### Table of lattice parameter a, elastic constant C33, density and Debye temperature for crystals of space group I-4m2

The lattice parameter a, elastic constant C33, density and Debye temperature reported here for 7 crystals of space group I-4m2 are calculated values. I obtained them with HSE06, as implemented in the unnamed plane-wave code, and list them in the table.

| crystal | a (Å) | C33 (GPa) | density (g/cm³) | elastic Debye temperature (K) |
|---|---|---|---|---|
| SrCuAuGe2 | 4.3963 | 142.5 | 8.1 | 275.39 |
| Ga2CuPS2 | 3.7912 | 114.4 | 4.2 | 389.85 |
| BaMgAl3 | 4.6086 | 91.5 | 3.2 | 384.27 |
| BaMgGa3 | 4.5535 | 81.2 | 5.2 | 298.68 |
| Mg2Cd3S5 | 4.1051 | 71.9 | 3.7 | 264.79 |
| BaMgSi3 | 4.4601 | 59.8 | 3.7 | 237.89 |
| Mg2Cd3Te5 | 4.6183 | 49.4 | 4.9 | 174.46 |

At 142.5 GPa, the elastic constant C33 of SrCuAuGe2 is the highest in the table. The lowest elastic constant C33, 49.4 GPa, belongs to Mg2Cd3Te5. On the whole, the Debye temperature rises with the elastic constant C33: where the elastic constant C33 is higher, the Debye temperature is mostly higher too. An exception is SrCuAuGe2: its elastic constant C33 of 142.5 GPa is higher than that of BaMgAl3 (91.5 GPa), but its Debye temperature is lower, 275.39 K compared with 384.27 K.